# Density of states near the Fermi level, degree of spin polarisation near the Fermi level and maximum atomic spin moment for a set of crystals of two elements

Here are calculated values for 18 crystals of two elements, covering density of states near the Fermi level, degree of spin polarisation near the Fermi level and maximum atomic spin moment, obtained with LDA using FLEUR. The geometries used here come from an earlier relaxation with PBEsol. The mean atomic mass in the table is not a calculated result but follows directly from the formula.

| crystal | structure | mean atomic mass (u) | DOS within 0.2 eV of the Fermi level (states/eV per atom) | degree of spin polarisation (%) | max. spin moment of an atom (μB) |
|---|---|---|---|---|---|
| MnAl | CsCl type | 40.96 | 1.1 | 82 | 1.7 |
| Ni5Pd3 | P2/m | 76.59 | 1.7 | 71 | 0.8 |
| NiPt | P-3m1 | 126.89 | 1.9 | 68 | 0.8 |
| FePb | P2_13 | 131.52 | 1.3 | 66 | 2.1 |
| Co2Pd | CdI2 type | 74.76 | 0.9 | 58 | 1.7 |
| Co7Pt | Fmm2 | 75.95 | 0.9 | 54 | 1.7 |
| Mg3Mn | Cu3Au type | 31.96 | 0.8 | 53 | 3.2 |
| AlCo | P4/nmm | 42.96 | 1.1 | 43 | 0.9 |
| NiPd | P6/mmm | 82.56 | 1.8 | 37 | 0.6 |
| Mn4Pt5 | I4/mmm | 132.79 | 1.1 | 29 | 3.3 |
| Fe3Pd | Cu3Au type | 68.49 | 1.5 | 24 | 2.5 |
| FeCo3 | Pmmm | 58.16 | 1.3 | 24 | 2.3 |
| FeCo2 | I4/mmm | 57.90 | 1.1 | 21 | 2.3 |
| CrSe | NiAs type | 65.48 | 0.9 | 18 | 2.7 |
| MnPd3 | Cu3Au type | 93.55 | 1.1 | 14 | 3.6 |
| NiRh | R-3m | 80.80 | 2.0 | 5 | 0.1 |
| Fe3Cu | Cmmm | 57.77 | 1.2 | 5 | 1.9 |
| MnSi | P6_3/mmc | 41.51 | 1.0 | 0 | 1.6 |

There is no obvious connection between the degree of spin polarisation near the Fermi level and the maximum atomic spin moment across these crystals.